## Density of states near the Fermi level and change in volume per atom of indium-doped crystals that contain aluminium

For 11 indium-doped crystals that contain aluminium, the table gives density of states near the Fermi level and change in volume per atom as calculated with PBEsol in the unnamed plane-wave code.

```
crystal      crystal structure                      defect  DOS within 0.4 eV of the Fermi level (states/eV per atom)  change in volume (%)
Al10WMo                   P312  In-doped, cell of 48 atoms                                                       0.20                   1.0
Sr2AlGa3Au4               C222  In-doped, cell of 30 atoms                                                       0.42                   1.5
TiAl5Ru6                  Cmmm  In-doped, cell of 36 atoms                                                       0.76                   1.3
LaAlNi4                  P-6m2  In-doped, cell of 36 atoms                                                       0.68                   1.5
AlRu                 CsCl type  In-doped, cell of 32 atoms                                                       0.67                   1.8
TiAl                    P4/mmm  In-doped, cell of 32 atoms                                                       0.86                   1.0
Al5Mo                   P6_322  In-doped, cell of 36 atoms                                                       0.20                   1.3
Al3Ru2                  I4/mmm  In-doped, cell of 45 atoms                                                       0.34                   1.2
AlCu                      C2/m  In-doped, cell of 30 atoms                                                       0.20                   1.8
Y2Al3SiSn                   Cm  In-doped, cell of 28 atoms                                                       0.33                   0.0
MnAl12                    Im-3  In-doped, cell of 26 atoms                                                       0.32                   1.9
```

Sorting by change in volume per atom leaves the density of states near the Fermi level without any clear pattern.